### Effective electron mass and static permittivity of crystals of space group P-3m1

For 7 crystals of space group P-3m1, the effective electron mass and static permittivity below were computed with PBE+D3(BJ) using VASP 6.6.1.

| crystal | electron mass (mₑ) | static relative permittivity |
|---|---|---|
| ZrSnS4 | 0.491 | 25 |
| ZrSn2S6 | 0.647 | 22 |
| Sn3PbI8 | 0.309 | 21 |
| PtSn2S6 | 0.418 | 16 |
| ZrTe2O8 | 0.592 | 14 |
| CaH2O2 | 0.482 | 10 |
| Li2MgO2 | 0.530 | 8 |

No clear link between static permittivity and effective electron mass appears in these values. For the 3 crystals that contain zirconium, the effective electron mass averages 0.577 mₑ. For the others it averages 0.435 mₑ.